# Table of films that contain arsenic with their mean nearest-neighbour distance, electron affinity and band gap

The following table collects calculated mean nearest-neighbour distance, electron affinity and band gap for 7 films that contain arsenic. We obtain them with PBE in Quantum ESPRESSO 7.5.

| crystal | crystal structure | film | mean nearest-neighbour distance (Å) | electron affinity (eV) | band gap (eV) |
|---|---|---|---|---|---|
| In2AsP(11-20) | R3m | 6.4 Å | 2.590 | 4.4 | 0.634 |
| Ga4InAs5(11-20) | R3m | 6.2 Å | 2.497 | 4.6 | 0.412 |
| AlAs(110) | zinc blende | 16.2 Å | 2.468 | 4.3 | 1.023 |
| Ga3SbAsP(11-20) | P3m1 | 8.2 Å | 2.456 | 3.9 | 0.962 |
| In4AsP2N(11-20) | R3m | 8.2 Å | 2.412 | 4.4 | 0.729 |
| Ga4InAs2P3(11-20) | R3m | 4.0 Å | 2.369 | 3.7 | 1.773 |
| AlGa2As2P(100) | Imm2 | 4.0 Å | 2.361 | 3.7 | 1.809 |

As a rule, the band gap is smaller where the electron affinity is larger. Compare AlAs(110) with Ga3SbAsP(11-20): the electron affinity is 4.3 eV for AlAs(110) and 3.9 eV for Ga3SbAsP(11-20), while the band gap is 1.023 eV and 0.962 eV. So the crystal with the larger electron affinity here has the larger band gap. The 4 crystals that contain gallium have a mean electron affinity of 4.0 eV, the others a mean of 4.4 eV.